### Calculated minimum direct gap and formation energy for crystals of space group Pmmn that contain oxygen

For 7 crystals of space group Pmmn that contain oxygen we have calculated the minimum direct gap and formation energy with PBE, and the runs were done in CP2K. The results are tabulated below. The mean atomic mass given in the table is simply taken from the formula of each crystal.

\begin{tabular}{lrrr}
\hline
crystal & minimum direct gap (eV) & formation energy (eV/atom) & mean atomic mass (u) \\
\hline
InBO3 & 1.73 & -1.813 & 34.7 \\
MgZnO2 & 1.98 & -1.912 & 30.4 \\
ZrTiO4 & 2.28 & -3.101 & 33.8 \\
Nb2O5 & 2.91 & -2.621 & 38.0 \\
CaTi2O5 & 3.02 & -3.126 & 27.0 \\
ScBO3 & 3.30 & -2.912 & 20.8 \\
ZrHfO4 & 4.28 & -3.490 & 55.6 \\
\hline
\end{tabular}

There is a general tendency in the table for a larger minimum direct gap to go with a lower formation energy, although it does not hold for every pair. Nb2O5 goes against this: its minimum direct gap is larger than that of ZrTiO4 (2.91 eV against 2.28 eV), yet its formation energy is higher (-2.621 eV/atom against -3.101 eV/atom). The largest minimum direct gap in the table belongs to ZrHfO4 (4.28 eV), and the smallest to InBO3 (1.73 eV).